## Computed band gap, density of states near the Fermi level, surface energy and work function, films that contain phosphorus

Calculated band gap, density of states near the Fermi level, surface energy and work function for 7 films that contain phosphorus are tabulated here. Method: PBEsol, program: VASP.

<table>
<tr><th>crystal</th><th>crystal structure</th><th>film</th><th>band gap (eV)</th><th>DOS within 0.2 eV of the Fermi level (states/eV per atom)</th><th>surface energy (J/m²)</th><th>work function (eV)</th></tr>
<tr><td>MnP(100)</td><td>Pnma</td><td>5.2 Å</td><td>0.0</td><td>0.714</td><td>2.827</td><td>4.933</td></tr>
<tr><td>NbP(11-20)</td><td>WC type</td><td>11.5 Å</td><td>0.0</td><td>0.505</td><td>2.627</td><td>4.085</td></tr>
<tr><td>WP(100)</td><td>Pnma</td><td>11.4 Å</td><td>0.0</td><td>0.469</td><td>2.498</td><td>4.998</td></tr>
<tr><td>Hf3P2(010)</td><td>Pnma</td><td>5.3 Å</td><td>0.0</td><td>0.866</td><td>2.285</td><td>3.923</td></tr>
<tr><td>Ni6Ge2P(10-10)</td><td>P-62m</td><td>5.3 Å</td><td>0.0</td><td>0.567</td><td>1.898</td><td>4.848</td></tr>
<tr><td>CaCo2P2(100)</td><td>I4/mmm</td><td>7.6 Å</td><td>0.0</td><td>0.529</td><td>1.536</td><td>4.155</td></tr>
<tr><td>Ni2P(10-10)</td><td>P-62m</td><td>10.1 Å</td><td>0.0</td><td>0.559</td><td>1.457</td><td>5.048</td></tr>
</table>

No clear link between the surface energy and the work function is visible here.